### Point defects in crystals that contain carbon: distance to the site's neighbours and change in volume per atom

Calculated values of distance to the site's neighbours and change in volume per atom for 14 point defects in crystals that contain carbon follow. All runs used SevenNet-l3i5 in SevenNet 0.13.0.

<table>
<tr><th>crystal</th><th>crystal structure</th><th>defect</th><th>mean distance to neighbours (Å)</th><th>change in volume (%)</th></tr>
<tr><td>SiC</td><td>R3m</td><td>12.5% B</td><td>1.780</td><td>-3.864</td></tr>
<tr><td>Si8GeC7</td><td>Pm</td><td>3.12% P</td><td>1.869</td><td>-0.513</td></tr>
<tr><td>Si7GeC8</td><td>R3m</td><td>4.17% N</td><td>1.949</td><td>-0.286</td></tr>
<tr><td>Si2Ge2SnC</td><td>P3m1</td><td>12.5% Ga</td><td>2.440</td><td>0.718</td></tr>
<tr><td>V4AlC3</td><td>P6_3/mmc</td><td>16.7% B</td><td>2.194</td><td>0.869</td></tr>
<tr><td>VSiC2</td><td>P3m1</td><td>Ga-doped, cell of 36 atoms</td><td>2.026</td><td>1.067</td></tr>
<tr><td>Ta2Nb2C3</td><td>R3m</td><td>Zr-doped, cell of 28 atoms</td><td>2.266</td><td>1.337</td></tr>
<tr><td>Ti8C5</td><td>R-3m</td><td>B-doped, cell of 26 atoms</td><td>2.216</td><td>1.384</td></tr>
<tr><td>Ti4C3N</td><td>Pm-3m</td><td>S-doped, cell of 32 atoms</td><td>2.315</td><td>2.110</td></tr>
<tr><td>ZnGeCS</td><td>I2_12_12_1</td><td>Sb-doped, cell of 32 atoms</td><td>2.564</td><td>2.348</td></tr>
<tr><td>TaNbC</td><td>P3m1</td><td>P-doped, cell of 27 atoms</td><td>2.380</td><td>2.932</td></tr>
<tr><td>Si6SnC7</td><td>R3m</td><td>16.7% Ga</td><td>2.030</td><td>3.243</td></tr>
<tr><td>Hf3Al4C6</td><td>R-3m</td><td>25% Sn</td><td>2.226</td><td>4.998</td></tr>
<tr><td>NaC</td><td>I4_1/acd</td><td>12.5% Sr</td><td>2.760</td><td>5.894</td></tr>
</table>

The distance to the site's neighbours tends to be larger where the change in volume per atom is larger. Compare Si6SnC7 with 16.7% Ga and Si2Ge2SnC with 12.5% Ga: the change in volume per atom is 3.243 % against 0.718 %, the distance to the site's neighbours 2.030 Å against 2.440 Å, so Si6SnC7 with 16.7% Ga combines a larger change in volume per atom with a distance to the site's neighbours that is smaller.

The distance to the site's neighbours ranges from 1.780 Å for SiC with 12.5% B to 2.760 Å for NaC with 12.5% Sr. Averaged over the 6 crystals that contain silicon, the distance to the site's neighbours is 2.016 Å. The remaining crystals average 2.365 Å.